For 11 crystals that contain manganese I calculated maximum zone-centre phonon frequency without LO shift, bulk modulus and mean nearest-neighbour distance with PET-OMat-S+D3(BJ). The runs were done in UPET 0.3.1, and the results are in the table.

```
crystal        structure  max. phonon at Γ, no LO shift (cm⁻¹)  bulk modulus (GPa)  mean nearest-neighbour distance (Å)
CsKMnH6            F-43m                               1700.89               14.68                                 1.97
CsRbMnH6           F-43m                               1688.42               14.38                                 1.98
K2MgMnF6            C2/m                                460.81               56.10                                 2.19
MnS2                 P-1                                478.34               50.96                                 2.23
MnCdCu4Si2Se8         Pm                                413.14               68.19                                 2.35
MnCdS2                Cm                                311.60               60.60                                 2.43
MgMnSe2               Cm                                316.10               51.10                                 2.52
Mn2Cd4Te3Se3          Pm                                215.49               44.35                                 2.64
MgMnTe2             P3m1                                253.30               39.24                                 2.72
MnBi2Te2Se2         R-3m                                161.75               35.78                                 2.87
MnBiSbTe4            R3m                                165.93               38.07                                 2.95
```

Bulk modulus ranges from 14.38 GPa for CsRbMnH6 to 68.19 GPa for MnCdCu4Si2Se8. Bulk modulus and maximum zone-centre phonon frequency without LO shift show no clear relation in this table.